Crystals of four elements: density, bulk modulus and mean nearest-neighbour distance

We look at 11 crystals of four elements. The table gives their density, bulk modulus and mean nearest-neighbour distance. The values were calculated in UPET with PET-OMat-S.

```json
[
  {"crystal": "Ir2RuWO8 (Cmmm)", "density (g/cm³)": 9.9, "bulk modulus (GPa)": 252, "mean nearest-neighbour distance (Å)": 1.983},
  {"crystal": "Zr2TiMoB8 (Pmmm)", "density (g/cm³)": 6.0, "bulk modulus (GPa)": 249, "mean nearest-neighbour distance (Å)": 2.016},
  {"crystal": "Zr2Hf2NbN5 (R-3m)", "density (g/cm³)": 9.9, "bulk modulus (GPa)": 248, "mean nearest-neighbour distance (Å)": 2.248},
  {"crystal": "Al3NiPtRu (C2/m)", "density (g/cm³)": 9.0, "bulk modulus (GPa)": 179, "mean nearest-neighbour distance (Å)": 2.569},
  {"crystal": "Ti3Co2Pt2Si (Pm)", "density (g/cm³)": 9.9, "bulk modulus (GPa)": 177, "mean nearest-neighbour distance (Å)": 2.409},
  {"crystal": "Nb3AlCuMo3 (Pmm2)", "density (g/cm³)": 8.4, "bulk modulus (GPa)": 175, "mean nearest-neighbour distance (Å)": 2.592},
  {"crystal": "MnAlFeAs (P2_1)", "density (g/cm³)": 6.8, "bulk modulus (GPa)": 117, "mean nearest-neighbour distance (Å)": 2.374},
  {"crystal": "La2Zn3Pd4Ge3 (P6/mmm)", "density (g/cm³)": 8.2, "bulk modulus (GPa)": 90, "mean nearest-neighbour distance (Å)": 2.757},
  {"crystal": "BaTiCuH6 (F-43m)", "density (g/cm³)": 3.7, "bulk modulus (GPa)": 48, "mean nearest-neighbour distance (Å)": 1.991},
  {"crystal": "LiY3Mg2Pd2 (R-3m)", "density (g/cm³)": 4.6, "bulk modulus (GPa)": 43, "mean nearest-neighbour distance (Å)": 2.883},
  {"crystal": "MgIn2Se2S2 (C2)", "density (g/cm³)": 4.0, "bulk modulus (GPa)": 26, "mean nearest-neighbour distance (Å)": 2.527}
]
```

Ir2RuWO8 has the highest bulk modulus in the table, 252 GPa. The lowest bulk modulus belongs to MgIn2Se2S2, with 26 GPa. Sort the crystals by density. The bulk modulus then mostly grows as well. So a higher density tends to mean a higher bulk modulus. Compare Ti3Co2Pt2Si and Zr2TiMoB8. The density is higher for Ti3Co2Pt2Si, 9.9 g/cm³ against 6.0 g/cm³. Still, the bulk modulus of Ti3Co2Pt2Si is lower, 177 GPa against 249 GPa. These calculations do not show whether all of these crystals can be made. Some exist only on paper.